For 7 films with (0001) faces, the table reports work function and density of states near the Fermi level. All entries come from LDA calculations run in SIESTA. Relaxation of the structures had been done with PBEsol ahead of these runs.

| crystal | crystal structure | film | work function (eV) | DOS within 0.2 eV of the Fermi level (states/eV per atom) |
|---|---|---|---|---|
| Co(0001) | – | 10 Å, Co at the surface | 5.17 | 1.00 |
| VSi2(0001) | P6_222 | 4.2 Å | 4.35 | 0.77 |
| NbSi2(0001) | P6_222 | 4.4 Å | 4.34 | 0.71 |
| NbGe2(0001) | P6_222 | 9.0 Å | 4.31 | 0.85 |
| Li3Ga2(0001) | R-3m | 18.4 Å | 4.31 | 0.35 |
| TaSi2(0001) | P6_222 | 6.6 Å | 4.29 | 0.81 |
| Y(0001) | hcp | 16.7 Å | 2.72 | 2.10 |

Sorted by work function, the crystals fall in no recognizable order of density of states near the Fermi level. Co(0001) has the largest work function in the table, at 5.17 eV, and Y(0001) the smallest, at 2.72 eV.